Calculated minimum direct gap and electron affinity for films that contain phosphorus

Below are 16 films that contain phosphorus. For each, the minimum direct gap and electron affinity were calculated with PBE, using CP2K 2026.2.

\begin{tabular}{lrrrr}
\hline
crystal & crystal structure & film & minimum direct gap (eV) & electron affinity (eV) \\
\hline
ScPO4(100) & I-4 & 5.7 Å & 4.7 & 3.209 \\
AlGa4P5(100) & Imm2 & 3.9 Å & 2.1 & 3.811 \\
In2AsP(11-20) & R3m & 6.4 Å & 0.9 & 4.373 \\
LiP5(100) & Pna2\_1 & 5.2 Å & 0.7 & 4.049 \\
Ga5As4P(11-20) & R3m & 4.0 Å & 1.9 & 3.550 \\
Ga4InP5(100) & Imm2 & 7.9 Å & 1.3 & 4.005 \\
AlPO4(100) & I-4 & 10.2 Å & 3.8 & 4.539 \\
In2B2SbP3(11-20) & – & 7 Å, Sb at the surface & 0.7 & 4.219 \\
Ga2AsP(11-20) & R3m & 4.0 Å & 1.9 & 3.705 \\
Li3PSe4(100) & I-42m & 14.9 Å & 1.3 & 4.103 \\
In3SbAsP(010) & Imm2 & 6.6 Å & 0.6 & 4.342 \\
Ga2InAs2P(11-20) & P3m1 & 10.3 Å & 1.0 & 3.945 \\
Hf2P2S(10-11) & P-3m1 & 6.2 Å & 0.6 & 3.299 \\
ZnGeP2(110) & I-42d & 5.8 Å & 0.5 & 5.160 \\
BP(110) & zinc blende & 9.5 Å & 1.5 & 5.058 \\
Na3P(0001) & P6\_3/mmc & 13.3 Å & 0.5 & 2.165 \\
\hline
\end{tabular}

The electron affinity spans a range from 2.165 eV for Na3P(0001) to 5.160 eV for ZnGeP2(110). Here the electron affinity does not follow the minimum direct gap in any clear way.